# Volume per atom and band gap of crystals that contain bromine

The table lists the volume per atom and band gap of 12 crystals that contain bromine, all calculated with LDA in Quantum ESPRESSO 7.5.

| crystal | structure | volume per atom (Å³) | band gap (eV) |
|---|---|---|---|
| CaCdAsBr | P-6m2 | 28.488 | 0.00 |
| Ca4GeBr4 | P-43m | 32.812 | 0.34 |
| RbBr | CsCl type | 31.155 | 4.12 |
| Mg4AsBr5 | P-62m | 27.473 | 1.74 |
| AgBr | rock salt | 21.801 | 0.37 |
| LiBr | CsCl type | 19.856 | 3.07 |
| NbBrN | P-3m1 | 16.788 | 0.00 |
| MgBr2 | CdI2 type | 24.950 | 4.15 |
| Cs2LiSbBr6 | P4/mmm | 32.073 | 0.00 |
| CaBr2 | rutile | 30.997 | 4.17 |
| PbBr2 | Pnma | 28.169 | 2.95 |
| Sr2BrN | R-3m | 22.820 | 1.73 |

The volume per atom does not follow the band gap in any clear way here.